The density, lattice parameter b, lattice parameter a and band gap of 10 crystals of space group Aem2 were computed with Quantum ESPRESSO, using PBEsol, and are shown in the following table.

| crystal | density (g/cm³) | b (Å) | a (Å) | band gap (eV) |
|---|---|---|---|---|
| InCuO | 6.5 | 6.290 | 10.4680 | 0.000 |
| GaCd2AgO4 | 6.6 | 6.832 | 6.8507 | 0.000 |
| GaCd2AuO4 | 7.8 | 6.856 | 6.8299 | 0.000 |
| MgGePb2N4 | 7.7 | 7.411 | 7.0800 | 0.000 |
| GaCuSiSe4 | 5.0 | 7.843 | 7.8332 | 0.427 |
| ZnIn2Se4 | 5.5 | 8.031 | 8.0230 | 0.839 |
| In2CdSe4 | 5.6 | 8.239 | 8.2602 | 0.635 |
| SiGe5Sn2 | 5.2 | 8.263 | 8.3090 | 0.000 |
| CaIn2Se4 | 5.0 | 8.561 | 10.2409 | 1.319 |
| Hg4Te2SeS | 7.9 | 8.851 | 8.8753 | 0.000 |

If we separate the 4 crystals that contain indium from the rest, their mean density is 5.7 g/cm³, against 6.7 g/cm³ for the rest. In most cases, the crystals with a larger band gap are those with a lower density.

The tendency does not hold for ZnIn2Se4 and GaCuSiSe4. With 0.839 eV against 0.427 eV, ZnIn2Se4 has the larger band gap, but with 5.5 g/cm³ against 5.0 g/cm³, its density is higher. Likewise, In2CdSe4 does not follow the tendency when set beside SiGe5Sn2. Although In2CdSe4 has a larger band gap than SiGe5Sn2 (0.635 eV and 0.000 eV), its density is higher, at 5.6 g/cm³ against 5.2 g/cm³ for SiGe5Sn2.